## Band gap and ionisation energy of films with (100) faces

We start with a table of 20 films with (100) faces. Its columns show the band gap and ionisation energy, each calculated with SIESTA 5.4.2 at the PBEsol level. Note for beginners: the structures were not relaxed with the same method. That step was done beforehand with r2SCAN.

| crystal | crystal structure | film | band gap (eV) | ionisation energy (eV) |
|---|---|---|---|---|
| YSc4N5(100) | C2/m | 13.9 Å | 0.27 | 3.6 |
| NbCrO4(100) | I-4m2 | 7.7 Å | 0.44 | 5.0 |
| La2BiN(100) | P4/nmm | 9.5 Å | 0.53 | 2.7 |
| Sc2GeTe4(100) | I-4m2 | 8.7 Å | 0.55 | 4.7 |
| CdBiS2Br(100) | C2/m | 19.9 Å | 0.79 | 4.9 |
| Sc3Al2N5(100) | C2/m | 17.6 Å | 0.82 | 3.8 |
| BaZrS3(100) | Pnma | 10.6 Å | 0.87 | 5.6 |
| ZrSeO(100) | P4/nmm | 9.1 Å | 1.09 | 5.2 |
| Pb2SeS(100) | P4/nmm | 8.6 Å | 1.10 | 4.5 |
| Si2Ge3Sn(100) | Pmn2_1 | 6.1 Å, H-capped | 1.50 | 4.6 |
| Li2GePbS4(100) | I-42m | 9.7 Å | 1.87 | 6.0 |
| Al5As3P2(100) | I-4m2 | 4.0 Å | 2.05 | 5.6 |
| HfNbNO3(100) | P2_1 | 5.0 Å | 2.28 | 6.8 |
| Lu4S5O(100) | C2 | 19.6 Å | 2.30 | 5.4 |
| AlGa2N3(100) | Cmc2_1 | 14.2 Å | 2.41 | 5.9 |
| Ca3H2I4(100) | I4/mmm | 8.9 Å | 3.48 | 6.1 |
| Sc2O3(100) | C2/m | 5.6 Å | 3.79 | 6.3 |
| HfO2(100) | Pca2_1 | 10.4 Å | 4.10 | 7.0 |
| YOF(100) | P4/nmm | 7.6 Å | 4.41 | 5.2 |
| CaSO4(100) | Cmcm | 10.5 Å | 5.87 | 7.3 |

As a rule, crystals with a larger band gap also have a higher ionisation energy, though there are exceptions. Not every pair follows this. The ionisation energy of YOF(100) (5.2 eV) is lower than that of HfNbNO3(100) (6.8 eV), even though YOF(100) has a larger band gap, 4.41 eV against 2.28 eV.